**Crystals of three elements: effective hole mass, mean nearest-neighbour distance and band gap**

For 12 crystals of three elements, the effective hole mass, mean nearest-neighbour distance and band gap were calculated with PBE, using VASP 6.6.1, and are collected in the table that follows.

| crystal | hole mass (mₑ) | mean nearest-neighbour distance (Å) | band gap (eV) |
|---|---|---|---|
| Al5Sb3As2 (R3m) | 0.20 | 2.5774 | 0.471 |
| Zn3CdSe4 (Pmm2) | 0.20 | 2.5089 | 0.874 |
| Al4InP5 (R3m) | 0.37 | 2.3948 | 1.169 |
| Si2As2O (Cmc2_1) | 0.78 | 1.9550 | 1.235 |
| SrSnO3 (P4/mbm) | 1.02 | 2.1903 | 1.381 |
| ZrGeO4 (Pmc2_1) | 3.06 | 1.9508 | 2.097 |
| La4S5O (Cm) | 0.73 | 2.6825 | 2.156 |
| RbYS2 (R-3m) | 0.58 | 2.9179 | 2.343 |
| ZnBeO2 (I-42d) | 1.02 | 1.7559 | 2.653 |
| CsNaI2 (P-3m1) | 1.04 | 3.4857 | 3.536 |
| Li6ZnO4 (P4_2/nmc) | 1.81 | 1.9412 | 3.604 |
| Al5BN6 (P3m1) | 0.83 | 1.8129 | 4.010 |

In most cases, the crystals whose effective hole mass is larger are also those whose band gap is larger. One exception is ZrGeO4. Its effective hole mass of 3.06 mₑ exceeds the 0.83 mₑ of Al5BN6, while its band gap, at 2.097 eV, is smaller than that of Al5BN6, at 4.010 eV. The 6 crystals that contain oxygen have a mean effective hole mass of 1.40 mₑ, the others one of 0.54 mₑ. The effective hole mass hardly distinguishes SrSnO3 (1.02 mₑ) from CsNaI2 (1.04 mₑ). The band gap, however, does: 1.381 eV for SrSnO3, 3.536 eV for CsNaI2.

With PBE, calculated band gaps generally come out smaller than measured ones.